The table below lists the effective electron mass, band gap and formation energy of 9 crystals that contain palladium, calculated with r2SCAN in GPAW.

| crystal | electron mass (mₑ) | band gap (eV) | formation energy (eV/atom) |
|---|---|---|---|
| NaAgPdH4 (I-4m2) | 0.32 | 0.39 | -0.063 |
| PdPbS2 (Imma) | 0.33 | 0.40 | -0.512 |
| ZrTi3Pd4Sn4 (P-43m) | 0.82 | 0.56 | -0.691 |
| Zr3TiPd4Sn4 (P-43m) | 0.64 | 0.56 | -0.807 |
| Ag2PdBr4 (P4/mmm) | 0.62 | 0.62 | -0.447 |
| Na2PdC2 (P-3m1) | 0.23 | 1.00 | -0.075 |
| Cs4PdPtC4 (P-3m1) | 0.41 | 1.62 | -0.160 |
| Li2PdH4 (I4/mmm) | 0.36 | 1.68 | -0.347 |
| KNaPdH4 (I-4m2) | 0.64 | 2.68 | -0.314 |

A larger effective electron mass generally goes together with a lower formation energy in this table. The tendency does not hold for KNaPdH4 and PdPbS2. Although the effective electron mass of KNaPdH4 is larger (0.64 mₑ, compared with 0.33 mₑ), its formation energy of -0.314 eV/atom is higher than the -0.512 eV/atom of PdPbS2.